### Nitrogen interstitials compared by maximum shift of a host atom and density of states near the Fermi level

Here we compare maximum shift of a host atom and density of states near the Fermi level for 11 nitrogen interstitials. The values come from calculations with r2SCAN, run in VASP.

| crystal | crystal structure | defect | max. shift of a host atom (Å) | DOS within 0.4 eV of the Fermi level (states/eV per atom) |
|---|---|---|---|---|
| ZrTiN2 | P-6m2 | N interstitial, cell of 37 atoms | 0.65 | 0.290 |
| TaNbN2 | P-3m1 | N interstitial, cell of 37 atoms | 0.62 | 0.321 |
| TaMoCN | P3m1 | N interstitial, cell of 33 atoms | 0.47 | 0.301 |
| AlNiCu | I4mm | N interstitial, cell of 28 atoms | 0.47 | 0.373 |
| CaRh2 | cubic Laves | N interstitial, cell of 25 atoms | 0.36 | 0.816 |
| AuPt | R-3m | N interstitial, cell of 33 atoms | 0.25 | 0.511 |
| CaAl2 | cubic Laves | N interstitial, cell of 25 atoms | 0.19 | 0.413 |
| V2AlC | P6_3/mmc | N interstitial, cell of 33 atoms | 0.15 | 0.536 |
| Co | fcc | N interstitial, cell of 28 atoms | 0.10 | 0.823 |
| Mg | hcp | N interstitial, cell of 37 atoms | 0.10 | 0.355 |
| Ti | fcc | N interstitial, cell of 28 atoms | 0.05 | 1.421 |

Compare the two ends. The N interstitial in Ti shows the highest density of states near the Fermi level, 1.421 states/eV per atom. The N interstitial in ZrTiN2 shows the lowest density of states near the Fermi level, 0.290 states/eV per atom. Look at maximum shift of a host atom and density of states near the Fermi level side by side. A larger maximum shift of a host atom usually comes with a lower density of states near the Fermi level.

Not every crystal fits. The N interstitial in CaRh2 has a larger maximum shift of a host atom than the N interstitial in Mg (0.36 Å against 0.10 Å), but a higher density of states near the Fermi level (0.816 states/eV per atom against 0.355 states/eV per atom). The 3 crystals that contain nitrogen have a mean density of states near the Fermi level of 0.304 states/eV per atom. The others average 0.656 states/eV per atom.